The table below covers 9 crystals that contain selenium. The formation energies in it were calculated with SCAN, using GPAW 26.7.0. Keep in mind that the mean atomic mass comes from the formula, not from the calculations.

| crystal | structure | formation energy (eV/atom) | mean atomic mass (u) |
|---|---|---|---|
| Ca2Zn2SeS3 | P3m1 | −1.4373 | 48.3 |
| Zn4TeSeS2 | P-42m | −0.7624 | 66.5 |
| CsNaSe | half-Heusler | −1.0579 | 78.3 |
| YSe | rock salt | −1.9888 | 83.9 |
| Hf2Si2SeS | P4mm | −1.1404 | 87.4 |
| AlCdCuHgSe4 | I-4 | −0.5897 | 89.9 |
| TaSe4 | P4/mcc | −0.5214 | 99.4 |
| AlCuHg2Se4 | I-4 | −0.4728 | 100.9 |
| Cd2TeSe | P3m1 | −0.5717 | 107.8 |

So mean atomic mass and formation energy tend to rise together, and a higher mean atomic mass generally means a higher formation energy. If you compare YSe with Zn4TeSeS2, it goes against the trend. YSe has the higher mean atomic mass (83.9 u against 66.5 u), and still its formation energy (−1.9888 eV/atom) is lower than that of Zn4TeSeS2 (−0.7624 eV/atom). For formation energy, the two ends are AlCuHg2Se4 at −0.4728 eV/atom and YSe at −1.9888 eV/atom.